### Work function and density of states at the Fermi level of films with (110) faces

The table lists the work function and density of states at the Fermi level of 6 films with (110) faces, calculated with PBE in the unnamed plane-wave code.

```
crystal	crystal structure	film	work function (eV)	DOS at the Fermi level (states/eV per atom)
WSiGe(110)	–	14 Å, Ge at the surface	4.335	0.62
Co(110)	fcc	10.0 Å	4.379	1.12
W3Si3Ge2Sn(110)	–	14 Å, Sn at the surface	4.440	0.69
MnFe2Co3(110)	–	12 Å, Mn at the surface	4.628	0.57
LaB5C(110)	P4mm	8.8 Å	4.659	0.14
FeCo(110)	–	12 Å, Fe at the surface	4.843	0.59
```

The work function of FeCo(110), 4.843 eV, is the largest work function in the set. At the other end lies WSiGe(110), with 4.335 eV. Across the table, density of states at the Fermi level and work function tend to run in opposite directions: crystals with a higher density of states at the Fermi level mostly have a smaller work function. Co(110) and WSiGe(110) depart from this tendency. Co(110) has the higher density of states at the Fermi level (1.12 states/eV per atom against 0.62 states/eV per atom), yet its work function (4.379 eV) is larger than that of WSiGe(110) (4.335 eV).